Calculations with WC in Quantum ESPRESSO gave the minimum direct gap and effective electron mass of 7 crystals that contain lead, which are listed in the table. All crystal structures came from an earlier relaxation with PBE. The column of mean atomic mass was derived from the chemical formula alone and was not calculated.

| crystal | mean atomic mass (u) | minimum direct gap (eV) | electron mass (mₑ) |
|---|---|---|---|
| Pb3SeS2 (I4/mmm) | 127.45 | 0.327 | 0.13 |
| HfAl2PbO6 (Imm2) | 53.56 | 3.324 | 1.12 |
| CdPbTe2 (P3m1) | 143.70 | 0.642 | 0.17 |
| Ba2TiPbO6 (Fm-3m) | 62.57 | 1.324 | 0.36 |
| HfGePb2N4 (Cm) | 90.19 | 2.254 | 0.53 |
| Si5PbN8 (R-3m) | 32.83 | 0.921 | 0.29 |
| Ba2TiPbO6 (Amm2) | 62.57 | 1.085 | 0.80 |

HfAl2PbO6 came out with the largest effective electron mass (1.12 mₑ), while Pb3SeS2 had the smallest (0.13 mₑ). Where the effective electron mass was larger, the minimum direct gap was mostly larger too. Ba2TiPbO6 (Amm2) and Ba2TiPbO6 (Fm-3m) did not fit this. The effective electron mass of Ba2TiPbO6 (Amm2) was larger (0.80 mₑ against 0.36 mₑ), but its minimum direct gap, 1.085 eV, was smaller than the 1.324 eV of Ba2TiPbO6 (Fm-3m). Of the crystals in the table, 3 contain oxygen. Their mean effective electron mass was 0.76 mₑ, against 0.28 mₑ for the others.